**Crystals of space group P4/mmm: mean nearest-neighbour distance, Fermi velocity and formation energy**

For 6 crystals of space group P4/mmm we calculated the mean nearest-neighbour distance, Fermi velocity and formation energy with r2SCAN, running the unnamed code, and the results are summarised below.

```
crystal  mean nearest-neighbour distance (Å)  mean Fermi velocity (×10⁵ m/s)  formation energy (eV/atom)
TaPt                                    2.80                            6.65                      -0.689
TaIr                                    2.80                            6.58                      -0.644
TaRh                                    2.78                            6.36                      -0.498
ThPb                                    3.43                            4.66                      -0.403
Al2SbAs                                 2.76                            6.09                      -0.041
TaAu                                    2.89                            6.72                      -0.041
```

The formation energy and the Fermi velocity do not appear to be related here in any clear way.